The table below lists the effective hole mass, effective electron mass, formation energy and minimum direct gap of 11 crystals that contain arsenic, all calculated with PBEsol in VASP.

| crystal | structure | hole mass (mₑ) | electron mass (mₑ) | formation energy (eV/atom) | minimum direct gap (eV) |
|---|---|---|---|---|---|
| Al2InSb2As | Cm | 0.121 | 0.06 | −0.16 | 0.53 |
| Ga4InAsP4 | R3m | 0.190 | 0.10 | −0.32 | 0.82 |
| B5As2P3 | R3m | 0.261 | 0.30 | −0.25 | 2.57 |
| Al5B2Sb2As5 | R3m | 0.280 | 0.39 | −0.15 | 0.79 |
| TaPb2AsO6 | Amm2 | 0.345 | 0.42 | −1.77 | 1.39 |
| NaAsSe2 | R3m | 0.674 | 0.14 | −0.51 | 1.23 |
| Sc2AgAsSe2 | I-4m2 | 0.857 | 1.08 | −0.89 | 1.43 |
| Na3AsSe3 | R3c | 1.072 | 0.91 | −0.77 | 1.89 |
| TaNb2AsO10 | P4mm | 1.411 | 0.38 | −2.24 | 0.93 |
| LaIn2AsO6 | P-3m1 | 2.190 | 1.10 | −1.83 | 2.28 |
| BaAlAsO3F2 | P-62c | 5.438 | 1.65 | −2.53 | 2.54 |

A quick scan shows that the effective electron mass ranges from 0.06 mₑ for Al2InSb2As up to 1.65 mₑ for BaAlAsO3F2. As a general pattern, the effective electron mass tends to be larger where the effective hole mass is larger. Some crystals may not follow it. Looking closely, NaAsSe2 and Al5B2Sb2As5 do not fit the pattern. The effective hole mass is 0.674 mₑ for NaAsSe2 and 0.280 mₑ for Al5B2Sb2As5, while the effective electron mass is 0.14 mₑ for NaAsSe2 and 0.39 mₑ for Al5B2Sb2As5, so the effective electron mass of NaAsSe2 is smaller. Of the crystals listed, 4 contain oxygen. Their mean effective electron mass is 0.89 mₑ, while the others have a mean of 0.43 mₑ.